## Work function, density of states near the Fermi level, surface energy and mean nearest-neighbour distance of films that contain zirconium from calculation

The work function, density of states near the Fermi level, surface energy and mean nearest-neighbour distance in this table belong to 7 films that contain zirconium and result from calculations with r2SCAN+D3(BJ) in the unnamed code.

```
crystal        crystal structure    film  work function (eV)  DOS within 0.2 eV of the Fermi level (states/eV per atom)  surface energy (J/m²)  mean nearest-neighbour distance (Å)
ZrTiSi2(010)              Pmn2_1  20.1 Å                 2.5                                                      0.437                  2.945                               2.5074
Zr3Si(100)                P4_2/n  10.9 Å                 3.5                                                      1.015                  2.256                               2.7408
Zr3O2(10-11)                R-3c  13.8 Å                 2.9                                                      0.439                  2.126                               2.2014
Zr4AgAu(110)              P4/mmm   6.9 Å                 3.8                                                      1.439                  2.124                               2.9109
ZrAl3(100)                I4/mmm   6.0 Å                 4.4                                                      0.602                  2.085                               2.8200
Zr2SiGe(100)              Pmn2_1  11.5 Å                 3.5                                                      0.414                  2.040                               2.5962
LiZrTa(10-10)           P6_3/mmc  16.5 Å                 3.4                                                      0.705                  1.589                               2.6361
```

- As the mean nearest-neighbour distance rises, the density of states near the Fermi level tends to rise too.
- Zr2SiGe(100) does not fit this tendency: its mean nearest-neighbour distance is larger than that of Zr3O2(10-11) (2.5962 Å against 2.2014 Å), yet its density of states near the Fermi level is lower, 0.414 states/eV per atom against 0.439 states/eV per atom.
- The density of states near the Fermi level is highest for Zr4AgAu(110), at 1.439 states/eV per atom, and lowest for Zr2SiGe(100), at 0.414 states/eV per atom.